The table lists the maximum gap near the Fermi level and substitution energy of 10 titanium-doped crystals, calculated with PBEsol in Quantum ESPRESSO.

\begin{tabular}{lrrrr}
\hline
crystal & crystal structure & defect & max. gap near the Fermi level (eV) & substitution energy (eV) \\
\hline
Cu2ZnSnS4 & I-42m & Ti-doped, cell of 40 atoms & 0.38 & -2.232 \\
Y2ScInN4 & R3m & Ti-doped, cell of 32 atoms & 0.43 & -3.230 \\
AlGa2In2P5 & R3m & Ti-doped, cell of 30 atoms & 0.45 & -0.210 \\
Sc2SnPbO6 & R3 & Ti-doped, cell of 30 atoms & 0.88 & 1.516 \\
Sc2AlInN4 & P2/m & Ti-doped, cell of 32 atoms & 0.94 & -0.995 \\
Sb2S3 & – & Ti-doped, sheet, cell of 30 atoms & 1.12 & -1.920 \\
AlGaIn2N4 & I-4 & Ti-doped, cell of 32 atoms & 1.23 & -2.095 \\
ScTaO4 & I4\_1md & Ti-doped, cell of 36 atoms & 3.03 & 2.064 \\
Sr3V2O8 & R-3m & Ti-doped, cell of 26 atoms & 3.30 & 1.641 \\
YSc3O6 & R3 & Ti-doped, cell of 40 atoms & 3.65 & 2.097 \\
\hline
\end{tabular}

With some exceptions, the crystals with a larger maximum gap near the Fermi level are also those with a higher substitution energy. Ti-doped AlGaIn2N4 and Ti-doped AlGa2In2P5 do not follow this trend. Ti-doped AlGaIn2N4 has the larger maximum gap near the Fermi level (1.23 eV against 0.45 eV), but its substitution energy is lower (-2.095 eV against -0.210 eV).

Grouping the table by whether the crystals contain oxygen gives a mean maximum gap near the Fermi level of 2.71 eV for those 4 crystals and 0.76 eV for the others. Ti-doped YSc3O6 has the largest maximum gap near the Fermi level of all entries, 3.65 eV, while Ti-doped Cu2ZnSnS4 has the smallest maximum gap near the Fermi level, 0.38 eV. Energies are reported for neutral defects, with atoms added or removed relative to the pure elements.